Calculated band gap, ionisation energy and surface energy of films with (100) faces

This table gives 9 films with (100) faces and their band gap, ionisation energy and surface energy. All values come from PBE calculations run in Quantum ESPRESSO.

| crystal | crystal structure | film | band gap (eV) | ionisation energy (eV) | surface energy (J/m²) |
|---|---|---|---|---|---|
| MgSb2O6(100) | P4_2/mnm | 4.7 Å | 1.70 | 8.0 | 1.068 |
| SnO2(100) | rutile | 14.5 Å | 1.18 | 8.0 | 1.059 |
| ZrSO(100) | P4/nmm | 3.6 Å | 2.05 | 6.4 | 0.298 |
| Al2InP3(100) | Cmc2_1 | 6.0 Å | 1.35 | 5.8 | 0.802 |
| CdHg4Te5(100) | I-4m2 | 7.1 Å | 0.75 | 5.0 | 0.156 |
| Mg3ZnO4(100) | I4/mmm | 4.3 Å | 2.28 | 4.9 | 0.790 |
| Pb5Se2S3(100) | Imm2 | 4.3 Å | 1.67 | 4.8 | 0.175 |
| Al4N3F3(100) | C2 | 16.4 Å | 1.61 | 4.8 | 1.683 |
| Sc2Al3GaN6(100) | C2/m | 13.6 Å | 0.83 | 3.8 | 2.319 |

These crystals show no clear trend in the band gap with the ionisation energy. The table holds 4 crystals that contain oxygen. The mean ionisation energy is 6.8 eV for these and 4.8 eV for the rest.